Overview of degree of spin polarisation near the Fermi level and density of states near the Fermi level in crystals that contain cobalt

This table collects 8 crystals that contain cobalt. Their degree of spin polarisation near the Fermi level and density of states near the Fermi level were calculated with VASP at the PBEsol level. The geometries going into these calculations come from a prior relaxation with PBE. The mean atomic mass column needs no calculation of its own, since the formula fixes it.

| crystal | mean atomic mass (u) | degree of spin polarisation (%) | DOS within 0.2 eV of the Fermi level (states/eV per atom) |
|---|---|---|---|
| Co3Mo (P6_3/mmc) | 68.19 | 9.82 | 0.79 |
| Mn3CoN (R3m) | 47.55 | 14.26 | 1.49 |
| MnTl2CoBr6 (P-3m1) | 100.21 | 65.58 | 0.75 |
| FeCoB2 (Pmn2_1) | 34.10 | 66.60 | 0.62 |
| Co3Ni2Pd2 (R3m) | 72.43 | 72.71 | 1.35 |
| La2AlCoO6 (P4/mmm) | 45.97 | 73.53 | 0.37 |
| BaLaCo2O6 (P4/mmm) | 49.01 | 76.13 | 0.84 |
| Co6PbSb (P4/mmm) | 85.32 | 79.00 | 1.65 |

The degree of spin polarisation near the Fermi level spans from 9.82 % for Co3Mo up to 79.00 % for Co6PbSb. The density of states near the Fermi level does not follow the degree of spin polarisation near the Fermi level in any obvious pattern within this set. For Co3Ni2Pd2 and La2AlCoO6 the degree of spin polarisation near the Fermi level is almost the same (72.71 % versus 73.53 %), yet the density of states near the Fermi level of Co3Ni2Pd2 is 1.35 states/eV per atom and that of La2AlCoO6 is 0.37 states/eV per atom.